## Minimum direct gap, ionisation energy and electron affinity of films that contain magnesium

Here, 7 films that contain magnesium are listed with their minimum direct gap, ionisation energy and electron affinity. Each value was computed with PBEsol+D3 in GPAW. A relaxation with r2SCAN was done first. The calculations here use the resulting structures.

```
crystal            crystal structure    film  minimum direct gap (eV)  ionisation energy (eV)  electron affinity (eV)
Mg5Te3Se2(100)                  C2/m   4.6 Å                      1.7                     5.4                   3.954
MgCd2Te2Se(11-20)               P3m1   8.9 Å                      1.7                     5.6                   3.843
MgAl2C2(10-11)                 P-3m1  10.5 Å                      1.8                     3.6                   1.998
MgBeHgS3(11-20)                 P3m1   7.7 Å                      1.9                     5.8                   3.907
MgTe(10-10)                 wurtzite   7.9 Å                      2.5                     5.9                   3.350
MgSe(11-20)                 wurtzite   6.3 Å                      2.8                     6.0                   3.268
MgSiO3(0001)                     R-3   9.1 Å                      4.3                     5.0                   0.829
```

Among these crystals, the electron affinity is largest for Mg5Te3Se2(100), with 3.954 eV. It is smallest for MgSiO3(0001), with 0.829 eV. The columns for minimum direct gap and electron affinity show a trend. The electron affinity mostly decreases as the minimum direct gap increases. The trend does not hold for MgTe(10-10) and MgAl2C2(10-11). MgTe(10-10) has a minimum direct gap of 2.5 eV, while MgAl2C2(10-11) has 1.8 eV. However, MgTe(10-10) has an electron affinity of 3.350 eV, which is larger than the 1.998 eV of MgAl2C2(10-11). The mean electron affinity differs between two groups. It is 3.716 eV for the 3 crystals that contain tellurium. It is 2.500 eV for the others.